### Calculated values of maximum atomic spin moment and gap between filled and empty levels across point defects in crystals that contain silicon

For 6 point defects in crystals that contain silicon, we calculated the maximum atomic spin moment and gap between filled and empty levels with PBEsol+D3(BJ), using GPAW 26.7.0, and the results are collected in the table below. The calculations start from structures that had already been relaxed with r2SCAN.

```json
[
  {"crystal": "Mg2SiO4", "crystal structure": "P-3m1", "defect": "F-doped, cell of 42 atoms", "max. spin moment of an atom (μB)": 0.3, "gap between filled and empty levels (eV)": 0.641},
  {"crystal": "Si3GeO8", "crystal structure": "C2", "defect": "Si vacancy (site 1 of 2), cell of 23 atoms", "max. spin moment of an atom (μB)": 0.6, "gap between filled and empty levels (eV)": 1.118},
  {"crystal": "SiC", "crystal structure": "zinc blende", "defect": "Mg-doped, cell of 54 atoms", "max. spin moment of an atom (μB)": 0.1, "gap between filled and empty levels (eV)": 0.000},
  {"crystal": "SnSiO4", "crystal structure": "Cmmm", "defect": "12.5% N", "max. spin moment of an atom (μB)": 0.3, "gap between filled and empty levels (eV)": 0.690},
  {"crystal": "SiO2", "crystal structure": "P3_221", "defect": "N-doped, cell of 27 atoms", "max. spin moment of an atom (μB)": 0.3, "gap between filled and empty levels (eV)": 0.736},
  {"crystal": "Si5GeN8", "crystal structure": "I-4", "defect": "20% Al", "max. spin moment of an atom (μB)": 0.1, "gap between filled and empty levels (eV)": 0.000}
]
```

There is a broad tendency for the gap between filled and empty levels to be larger in crystals whose maximum atomic spin moment is larger.